### Crystals that contain silicon: mean nearest-neighbour distance and density

Each of the 8 crystals that contain silicon in the table was calculated with r2SCAN in GPAW, and the columns give the mean nearest-neighbour distance and density that came out.

```
crystal,mean nearest-neighbour distance (Å),density (g/cm³)
YAl2Si2 (P-3m1),2.59,3.30
SrLaAuSi3 (Amm2),2.68,6.06
Si3N4 (P6_3/m),1.74,3.18
Si3Ge3N8 (C2),1.76,4.70
Mo3Si5C8 (P3m1),1.92,4.80
TaWSi4 (P4/nmm),2.63,9.43
VW2MoSi8 (P2/m),2.57,7.70
ZrTi3Si3Ge (Pm),2.52,5.14
```

The mean nearest-neighbour distance and the density broadly move together here. Where the mean nearest-neighbour distance is larger, the density is mostly higher too. An example that breaks the trend is YAl2Si2, which has a larger mean nearest-neighbour distance than Mo3Si5C8 (2.59 Å and 1.92 Å) but a density that is lower (3.30 g/cm³ and 4.80 g/cm³).

Among these crystals, Si3N4 has the lowest density, 3.18 g/cm³, while TaWSi4 has the highest density, 9.43 g/cm³. With nearly equal mean nearest-neighbour distance (2.59 Å and 2.57 Å), YAl2Si2 and VW2MoSi8 still end up with quite different values of the density, 3.30 g/cm³ and 7.70 g/cm³.

These results do not establish that all of the crystals can be made. Some of them have so far existed only on paper.